## The minimum direct gap, surface energy and ionisation energy of films with (100) faces that contain oxygen

Each of the 15 films with (100) faces that contain oxygen in this table comes with its minimum direct gap, surface energy and ionisation energy, as calculated with r2SCAN+D3(BJ) in the unnamed plane-wave code.

```json
[
  {"crystal": "Ga2O3(100)", "crystal structure": "Pbcn", "film": "3.7 Å", "minimum direct gap (eV)": 2.532, "surface energy (J/m²)": 1.638, "ionisation energy (eV)": 6.8},
  {"crystal": "KLaHf2O6(100)", "crystal structure": "I-42m", "film": "11.4 Å", "minimum direct gap (eV)": 4.296, "surface energy (J/m²)": 1.472, "ionisation energy (eV)": 6.2},
  {"crystal": "ZrHfO4(100)", "crystal structure": "Pmmn", "film": "7.2 Å", "minimum direct gap (eV)": 4.127, "surface energy (J/m²)": 1.457, "ionisation energy (eV)": 6.1},
  {"crystal": "LaSbO4(100)", "crystal structure": "Pbcn", "film": "8.1 Å", "minimum direct gap (eV)": 3.152, "surface energy (J/m²)": 1.455, "ionisation energy (eV)": 6.9},
  {"crystal": "LaScO3(100)", "crystal structure": "Pnma", "film": "5.8 Å", "minimum direct gap (eV)": 3.953, "surface energy (J/m²)": 1.431, "ionisation energy (eV)": 5.5},
  {"crystal": "Sr2HfSnO6(100)", "crystal structure": "I4/m", "film": "5.6 Å", "minimum direct gap (eV)": 3.691, "surface energy (J/m²)": 1.418, "ionisation energy (eV)": 5.6},
  {"crystal": "SrCaO4(100)", "crystal structure": "I422", "film": "12.1 Å", "minimum direct gap (eV)": 3.009, "surface energy (J/m²)": 1.272, "ionisation energy (eV)": 4.0},
  {"crystal": "ZrSO(100)", "crystal structure": "P4/nmm", "film": "14.4 Å", "minimum direct gap (eV)": 1.630, "surface energy (J/m²)": 1.252, "ionisation energy (eV)": 6.1},
  {"crystal": "BaBiClO2(100)", "crystal structure": "Cmcm", "film": "8.7 Å", "minimum direct gap (eV)": 2.134, "surface energy (J/m²)": 1.093, "ionisation energy (eV)": 4.8},
  {"crystal": "ZrTiO4(100)", "crystal structure": "I-4m2", "film": "7.8 Å", "minimum direct gap (eV)": 3.710, "surface energy (J/m²)": 0.944, "ionisation energy (eV)": 7.0},
  {"crystal": "ZnO(100)", "crystal structure": "P4_2/mnm", "film": "8.3 Å", "minimum direct gap (eV)": 1.544, "surface energy (J/m²)": 0.928, "ionisation energy (eV)": 5.7},
  {"crystal": "V2O5(100)", "crystal structure": "Pmmn", "film": "7.1 Å", "minimum direct gap (eV)": 2.354, "surface energy (J/m²)": 0.658, "ionisation energy (eV)": 7.9},
  {"crystal": "CdSO4(100)", "crystal structure": "Pmn2_1", "film": "9.8 Å", "minimum direct gap (eV)": 4.042, "surface energy (J/m²)": 0.616, "ionisation energy (eV)": 7.9},
  {"crystal": "SrO2(100)", "crystal structure": "Cmcm", "film": "10.3 Å", "minimum direct gap (eV)": 3.031, "surface energy (J/m²)": 0.532, "ionisation energy (eV)": 4.3},
  {"crystal": "Sc4Se2SO3(100)", "crystal structure": "C2", "film": "4.4 Å", "minimum direct gap (eV)": 2.148, "surface energy (J/m²)": 0.525, "ionisation energy (eV)": 5.6}
]
```

Averaged over the 3 crystals that contain strontium, the ionisation energy is 4.6 eV. Averaged over all the others, it is 6.4 eV. In this set, the ionisation energy does not follow the minimum direct gap in any obvious way.